# Table of Debye temperature and elastic constant C12 for crystals that contain molybdenum

We calculated the Debye temperature and elastic constant C12 of 12 crystals that contain molybdenum with PBEsol in the unnamed code. The results are collected in the table below.

| crystal | structure | elastic Debye temperature (K) | C12 (GPa) |
|---|---|---|---|
| CrMo3N4 | P-6m2 | 796.4 | 221.69 |
| Nb2Mo2CN3 | P3m1 | 788.1 | 207.12 |
| TaMo3N4 | P-6m2 | 722.0 | 203.94 |
| AlRu2Mo | P4/mmm | 454.7 | 202.83 |
| HfMoCN | P3m1 | 588.6 | 198.65 |
| TaWMoN3 | P3m1 | 565.2 | 186.38 |
| RhMo3 | Pm-3n | 425.8 | 169.89 |
| V3Mo5 | Im-3m | 444.3 | 158.60 |
| Zr2TiMoN4 | P3m1 | 659.9 | 158.30 |
| Al3Mo4 | P6/mmm | 504.7 | 130.02 |
| AlRhRuMo | P4mm | 497.6 | 105.47 |
| MoSn2 | I4/mmm | 390.2 | 98.00 |

Of all crystals in the table, CrMo3N4 has the highest elastic constant C12 and MoSn2 the lowest. The Debye temperature and the elastic constant C12 tend to rise together: a higher Debye temperature usually goes with a higher elastic constant C12. Compare Zr2TiMoN4 and AlRu2Mo. Zr2TiMoN4 has the higher Debye temperature, 659.9 K against 454.7 K. Its elastic constant C12, however, is lower: 158.30 GPa against 202.83 GPa. The 6 crystals that contain nitrogen have a mean elastic constant C12 of 196.01 GPa. The mean for the other crystals is 144.13 GPa.